# Distance to the site's neighbours, change in volume per atom and substitution energy of point defects in crystals that contain calcium

The table below lists the distance to the site's neighbours, change in volume per atom and substitution energy of 10 point defects in crystals that contain calcium, calculated with PBE in GPAW 26.7.0.

| crystal | crystal structure | defect | mean distance to neighbours (Å) | change in volume (%) | substitution energy (eV) |
|---|---|---|---|---|---|
| CaB6 | Pm-3m | Sr-doped, cell of 56 atoms | 3.06 | 0.458 | −0.3 |
| CaPdBr6 | R-3 | Ir-doped, cell of 32 atoms | 2.50 | −0.145 | 0.0 |
| Ca3TeC | Pm-3m | Br-doped, cell of 35 atoms | 3.62 | 0.255 | 0.8 |
| CaH2 | Pnma | Sc-doped, cell of 24 atoms | 2.18 | −3.994 | 0.9 |
| CaCuP | P6_3/mmc | Mg-doped, cell of 24 atoms | 2.43 | 2.582 | 1.0 |
| Ca3Ag3BiP2 | P-6 | Si-doped, cell of 27 atoms | 2.93 | 0.617 | 1.5 |
| Ca2ZnGe3H2 | Pm | Li-doped, cell of 32 atoms | 2.47 | 0.141 | 1.5 |
| Ca2Ge | I4/mmm | K-doped, +1.5% biaxial strain in the (001) plane, cell of 24 atoms | 3.27 | 0.586 | 1.8 |
| CaZn2As2 | P-3m1 | Sb-doped, cell of 30 atoms | 2.84 | 4.092 | 2.5 |
| CaCeZr2O7 | Imma | La-doped, cell of 44 atoms | 2.46 | 3.484 | 2.7 |

La-doped CaCeZr2O7 came out with the highest substitution energy, 2.7 eV, while Sr-doped CaB6 had the lowest substitution energy, −0.3 eV. Crystals with a larger change in volume per atom mostly had a higher substitution energy as well, though not in every case. An exception to this was found in Sr-doped CaB6 compared with Sc-doped CaH2: 0.458 % against −3.994 % for the change in volume per atom, which is larger for Sr-doped CaB6, but −0.3 eV against 0.9 eV for the substitution energy, which is lower for Sr-doped CaB6. The energies listed are for neutral defects, taking the pure elements as the source and sink of atoms.